## Lattice parameter a, formation energy and density across crystals of space group P-4m2

The table lists lattice parameter a, formation energy and density for 6 crystals of space group P-4m2. All values were calculated with PBEsol+D3(BJ) in GPAW 26.7.0.

| crystal | a (Å) | formation energy (eV/atom) | density (g/cm³) |
|---|---|---|---|
| InBP2 | 3.52 | 0.052 | 4.6 |
| AlGa2SbP4 | 3.86 | -0.069 | 3.9 |
| Ga3AsP2 | 3.89 | -0.312 | 4.6 |
| AlGa2InP4 | 3.91 | -0.328 | 4.0 |
| CdHgS2 | 4.11 | -0.467 | 6.4 |
| Ga3Sb2As | 4.19 | -0.118 | 5.7 |

Ga3Sb2As has the largest lattice parameter a, at 4.19 Å. InBP2 has the smallest, at 3.52 Å. There is a tendency here. A higher formation energy mostly means a smaller lattice parameter a. Ga3Sb2As and AlGa2InP4 are one exception. The formation energy of Ga3Sb2As is higher (-0.118 eV/atom against -0.328 eV/atom). But its lattice parameter a is larger (4.19 Å against 3.91 Å).